# Hydrogen interstitials and their maximum atomic spin moment and gap between filled and empty levels

CP2K calculations with LDA supplied the maximum atomic spin moment and gap between filled and empty levels of the 8 hydrogen interstitials tabulated below. Structural relaxation preceded these calculations and was done with PBE.

```
crystal  crystal structure                                                                   defect  max. spin moment of an atom (μB)  gap between filled and empty levels (eV)
GeC7                 P-43m                                         H interstitial, cell of 65 atoms                              0.59                                      0.45
TlBr             rock salt                                         H interstitial, cell of 33 atoms                              0.54                                      0.90
SiO2                    C2                                         H interstitial, cell of 25 atoms                              0.92                                      3.17
NaH                 I4/mmm  H interstitial, +1% biaxial strain in the (001) plane, cell of 33 atoms                              0.22                                      0.12
AlN               wurtzite                                         H interstitial, cell of 49 atoms                              0.51                                      0.25
ZnAl2O4             spinel                                         H interstitial, cell of 29 atoms                              0.42                                      0.26
NaAlO2                R-3m                                         H interstitial, cell of 53 atoms                              0.51                                      1.21
RbMnF3    cubic perovskite                                         H interstitial, cell of 31 atoms                              4.78                                      1.06
```

In this set the gap between filled and empty levels is largest for the H interstitial in SiO2 (3.17 eV) and smallest for the H interstitial in NaH (0.12 eV). The maximum atomic spin moment and the gap between filled and empty levels mostly rise together in this table. Compared with the H interstitial in NaAlO2, the H interstitial in GeC7 has a larger maximum atomic spin moment, 0.59 μB against 0.51 μB. Even so, its gap between filled and empty levels of 0.45 eV is smaller than that of the H interstitial in NaAlO2, 1.21 eV. A mean gap between filled and empty levels of 1.55 eV holds for the 3 crystals that contain oxygen. For the remaining crystals it is 0.56 eV.